### Results for crystals of space group R-3m: volume per atom, density, density of states near the Fermi level and Fermi velocity

The table lists the volume per atom, density, density of states near the Fermi level and Fermi velocity of 8 crystals of space group R-3m, calculated with r2SCAN in VASP 6.6.1.

\begin{tabular}{lrrrr}
\hline
crystal & volume per atom (Å³) & density (g/cm³) & DOS within 0.2 eV of the Fermi level (states/eV per atom) & mean Fermi velocity (×10⁵ m/s) \\
\hline
Zn2SbBr & 23.6 & 5.9 & 0.24 & 8.19 \\
NaTaP2 & 19.2 & 5.8 & 0.25 & 5.53 \\
Ca2N & 24.1 & 2.2 & 0.27 & 5.21 \\
Au & 17.6 & 18.6 & 0.28 & 13.63 \\
In2TeS & 26.2 & 6.2 & 0.49 & 7.05 \\
LiMoN2 & 9.6 & 5.6 & 0.51 & 3.71 \\
Ba2N & 35.5 & 4.5 & 0.51 & 3.15 \\
NbRu & 15.9 & 10.2 & 1.23 & 4.21 \\
\hline
\end{tabular}

The Fermi velocity ranges from 3.15 ×10⁵ m/s for Ba2N to 13.63 ×10⁵ m/s for Au. A higher Fermi velocity mostly goes with a lower density of states near the Fermi level. Au and NaTaP2 do not follow this: Au has the higher Fermi velocity (13.63 ×10⁵ m/s against 5.53 ×10⁵ m/s), but its density of states near the Fermi level is higher (0.28 states/eV per atom against 0.25 states/eV per atom). Likewise, In2TeS has a higher Fermi velocity than Ca2N (7.05 ×10⁵ m/s vs. 5.21 ×10⁵ m/s) but the higher density of states near the Fermi level of the two (0.49 states/eV per atom vs. 0.27 states/eV per atom). Splitting the table into the 3 crystals that contain nitrogen and the rest gives mean Fermi velocities of 4.02 ×10⁵ m/s and 7.72 ×10⁵ m/s.